**Point defects in crystals that contain tin: computed maximum atomic spin moment and maximum gap near the Fermi level**

For 6 point defects in crystals that contain tin, maximum atomic spin moment and maximum gap near the Fermi level were calculated with r2SCAN in VASP 6.6.1. The table sums up what came out. We did not relax the structures in this step. That had already been done with LDA.

| crystal | crystal structure | defect | max. spin moment of an atom (μB) | max. gap near the Fermi level (eV) |
|---|---|---|---|---|
| SiGeSnN4 | P2_1/m | Ge vacancy, cell of 27 atoms | 0.70 | 0.83 |
| SnO2 | rutile | 12.5% N, +3% biaxial strain in the (001) plane | 0.63 | 1.78 |
| SiGeSn2O8 | Cmm2 | Sn vacancy (site 1 of 2), cell of 23 atoms | 0.50 | 1.99 |
| Mg2SiSnN4 | I-4 | Mg-on-Si antisite, cell of 32 atoms | 0.27 | 2.46 |
| SnSiO4 | Cmmm | Si vacancy, cell of 23 atoms | 0.53 | 3.08 |
| Ba2TiSnO6 | Fm-3m | Ba vacancy, cell of 29 atoms | 0.14 | 3.34 |

Of all the crystals listed, the Ba vacancy in Ba2TiSnO6 has the largest maximum gap near the Fermi level (3.34 eV) and the Ge vacancy in SiGeSnN4 the smallest (0.83 eV). Sorting by maximum atomic spin moment mostly sorts by maximum gap near the Fermi level in reverse: crystals with a larger maximum atomic spin moment generally show a smaller maximum gap near the Fermi level. The Si vacancy in SnSiO4 goes against this: its maximum atomic spin moment is larger than that of the Sn vacancy in SiGeSn2O8 (0.53 μB against 0.50 μB), yet its maximum gap near the Fermi level is larger (3.08 eV against 1.99 eV).